### Computed electron affinity, ionisation energy and minimum direct gap for single layers

For 9 single layers, the electron affinity, ionisation energy and minimum direct gap given below were calculated at the LDA level using SIESTA. The structures used here are those obtained from an earlier relaxation with rev-vdW-DF2.

\begin{tabular}{lrrr}
\hline
crystal & electron affinity (eV) & ionisation energy (eV) & minimum direct gap (eV) \\
\hline
SnSb2Te4 & 4.444 & 5.140 & 0.79 \\
GeS & 3.611 & 5.157 & 1.74 \\
GeBi2Te4 & 4.355 & 5.359 & 1.15 \\
Sb2Se3 & 4.708 & 5.497 & 0.86 \\
HfSnO3 & 2.141 & 5.548 & 3.79 \\
InB2N3 & 2.290 & 5.646 & 3.36 \\
BaSnF4 & 1.340 & 5.675 & 4.53 \\
MoS2 & 4.359 & 6.108 & 1.76 \\
WO2F2 & 6.601 & 8.820 & 3.52 \\
\hline
\end{tabular}

In terms of minimum direct gap, BaSnF4 (4.53 eV) and SnSb2Te4 (0.79 eV) mark the two ends of the range. A larger minimum direct gap is, for the most part, accompanied by a higher ionisation energy. The tendency does not hold for HfSnO3 and MoS2. Although HfSnO3 has a larger minimum direct gap (3.79 eV, against 1.76 eV for MoS2), its ionisation energy of 5.548 eV is lower than the 6.108 eV of MoS2.